## Numerical results for films with (100) faces that contain phosphorus: ionisation energy, band gap and mean nearest-neighbour distance

Calculations with PBEsol in the unnamed plane-wave code gave the ionisation energy, band gap and mean nearest-neighbour distance of 15 films with (100) faces that contain phosphorus, which the table reports.

| crystal | crystal structure | film | ionisation energy (eV) | band gap (eV) | mean nearest-neighbour distance (Å) |
|---|---|---|---|---|---|
| Sr2ZnAsP(100) | Cmc2_1 | 6.3 Å | 3.60 | 0.3 | 2.6187 |
| BaZn2P2(100) | I4/mmm | 7.9 Å | 3.78 | 0.2 | 2.5174 |
| ThHfAg2P2O2(100) | – | 8 Å, Hf at the surface | 4.01 | 0.2 | 2.3199 |
| Ga5SbAs2P2(100) | Imm2 | 8.0 Å | 4.68 | 0.6 | 2.4074 |
| In3SbAsP(100) | Imm2 | 8.7 Å | 4.70 | 0.6 | 2.6126 |
| Ga5AsP3N(100) | Imm2 | 7.5 Å | 4.95 | 0.4 | 2.2206 |
| In5Sb2P3(100) | Imm2 | 6.5 Å | 4.99 | 0.4 | 2.5932 |
| Cd2SiSnP4(100) | I-4 | 8.6 Å | 5.06 | 0.9 | 2.3524 |
| AlIn4As3P2(100) | I-4m2 | 8.4 Å | 5.09 | 1.1 | 2.5152 |
| Al2InAs2P(100) | I-4m2 | 10.1 Å | 5.15 | 0.6 | 2.4350 |
| AlGa2In3P6(100) | C2 | 18.0 Å | 5.34 | 1.2 | 2.4022 |
| AlGa4As3P2(100) | I-4m2 | 3.9 Å | 5.41 | 1.6 | 2.3400 |
| Li3PS4(100) | I-42m | 11.1 Å | 5.72 | 2.2 | 2.1576 |
| Al3In2P5(100) | Imm2 | 4.0 Å | 5.84 | 2.0 | 2.3383 |
| Al5As2P3(100) | Imm2 | 3.9 Å | 5.90 | 2.1 | 2.3199 |

Ordering the crystals by ionisation energy shows that the band gap is generally larger where the ionisation energy is higher. Compared with Ga5SbAs2P2(100), In5Sb2P3(100) has a higher ionisation energy (4.99 eV against 4.68 eV) but a band gap that is smaller (0.4 eV against 0.6 eV). This pair runs against the tendency. Likewise, Al2InAs2P(100) has a higher ionisation energy than Cd2SiSnP4(100) (5.15 eV against 5.06 eV) and still shows a smaller band gap (0.6 eV against 0.9 eV). The mean band gap is 1.4 eV among the 6 crystals that contain aluminium and 0.6 eV among the others.